Bulk modulus, shear modulus and density of crystals of four elements, calculated

Calculated values of bulk modulus, shear modulus and density follow for 7 crystals of four elements. Method: SevenNet-0. Program: SevenNet 0.13.0.

| crystal | structure | bulk modulus (GPa) | shear modulus (GPa) | density (g/cm³) |
|---|---|---|---|---|
| ZnSnSbAs | I2_12_12_1 | 47 | 12.83 | 5.4 |
| K2TaVS6 | P4/mmm | 67 | 29.74 | 3.8 |
| Al3GaB2As6 | P31m | 74 | 31.58 | 4.3 |
| Li2CuHgSb2 | P3m1 | 52 | 9.89 | 6.8 |
| TiPtSiGe | Pm | 134 | 31.78 | 8.7 |
| Hf3VSi4Ge4 | C222 | 140 | 49.89 | 8.5 |
| Hf4Ni4Si3Pb | P-43m | 157 | 41.71 | 10.0 |

Sorting by shear modulus roughly sorts by bulk modulus too. A higher shear modulus mostly means a higher bulk modulus. An exception: ZnSnSbAs has a higher shear modulus than Li2CuHgSb2 (12.83 GPa, 9.89 GPa), but a lower bulk modulus (47 GPa, 52 GPa).